Using VASP with LDA, mean nearest-neighbour distance and formation energy were calculated for 10 crystals of space group P3m1. The table gives the results. The column for mean atomic mass is taken from the formula of each crystal.

| crystal | mean nearest-neighbour distance (Å) | formation energy (eV/atom) | mean atomic mass (u) |
|---|---|---|---|
| Nb2W3Mo | 2.74 | −0.06 | 138.88 |
| ZrSeS | 2.58 | −1.51 | 67.42 |
| Ga4In2Sb3As3 | 2.52 | −0.17 | 91.55 |
| Ge2Se3S | 2.51 | −0.19 | 69.04 |
| Fe3CoNiPt | 2.36 | −0.01 | 80.04 |
| TaCrWC | 2.26 | 0.06 | 107.20 |
| YAlGaN3 | 2.14 | −1.18 | 37.94 |
| NbSi3Ge2C2 | 2.13 | 0.13 | 43.31 |
| Ga5InSbN5 | 2.01 | −0.44 | 54.60 |
| Si6GeC5 | 1.92 | −0.05 | 25.10 |

At 2.74 Å, the mean nearest-neighbour distance of Nb2W3Mo is the largest in the set, while Si6GeC5 sits at the bottom with 1.92 Å. Crystals with a larger mean nearest-neighbour distance mostly have a higher mean atomic mass as well, though not in every case. Compare ZrSeS with TaCrWC. The mean nearest-neighbour distance of ZrSeS is 2.58 Å, that of TaCrWC 2.26 Å, and yet the mean atomic mass of ZrSeS (67.42 u) is lower than that of TaCrWC (107.20 u).